### Computed elastic constant C11, bulk modulus and formation energy for crystals that contain magnesium

The table below lists the calculated elastic constant C11, bulk modulus and formation energy of 14 crystals that contain magnesium. All values were obtained with MACE-MPA-0 in MACE.

```
crystal	structure	C11 (GPa)	bulk modulus (GPa)	formation energy (eV/atom)
MgNbC2	P4/mmm	357	208.5	0.11
MgFeCo2	P4/mmm	201	128.2	0.04
Mg2Co2N	P4/mmm	162	107.8	0.01
MgAg4Sn	F-43m	77	61.9	-0.04
Mg2Co3Pd3C2	P-4m2	242	142.0	-0.06
Mg4ReN4	P-43m	192	87.3	-0.12
Li2Mg4CoAu	R-3m	97	48.1	-0.19
MgHfSi	P6_3/mmc	172	109.0	-0.21
RbMg4As2P	P4/mmm	67	24.0	-0.62
MgHgO2	P3m1	109	84.0	-1.49
MgHgO2	P-4m2	145	96.0	-1.52
MgAs2O6	P4_2/mnm	246	174.7	-1.65
Mg2SnO4	spinel	204	147.8	-2.38
MgBe3O4	I-42m	273	172.7	-2.76
```

The elastic constant C11 and the bulk modulus largely move together, so a higher elastic constant C11 mostly comes with a higher bulk modulus. Compare Mg4ReN4 with Mg2Co2N. The elastic constant C11 is higher for Mg4ReN4 (192 GPa against 162 GPa), but the bulk modulus of Mg4ReN4 is lower (87.3 GPa against 107.8 GPa). The highest bulk modulus in the table belongs to MgNbC2 (208.5 GPa), and the lowest belongs to RbMg4As2P (24.0 GPa).